The table covers 12 crystals that contain carbon. Its columns give the density and volume per atom. Every value comes from a calculation with r2SCAN in VASP 6.6.1.

```
crystal    structure  density (g/cm³)  volume per atom (Å³)
Hf6TiC7         R-3m           11.761                12.131
TaNb2CN2        Amm2           10.189                11.049
Nb8C5           R-3m            7.691                13.341
Hf4SiC3     P6_3/mmc           11.570                13.959
NaPC            Pmmn            1.576                23.168
Mo3C            Pnma            9.690                12.846
HfNbPC        P4/mmm            9.030                14.453
TaNbC2          R-3m           10.943                11.300
LaB2C2        P4/mbm            5.281                11.605
Ti2CN           P3m1            5.135                 9.843
TaRuCN           P-6           11.410                11.207
Nb3Ru3CN5       P4mm            8.712                10.546
```

NaPC has the largest volume per atom in the table, at 23.168 Å³. Ti2CN has the smallest, at 9.843 Å³. The table shows no clear relation between the density and the volume per atom.

The density follows from two numbers. One is the mean atomic mass in u. The other is the volume per atom in Å³. Their ratio times 1.6605 is the density in g/cm³. 4 crystals in the table contain nitrogen. Their mean volume per atom is 10.661 Å³. The others average 14.100 Å³.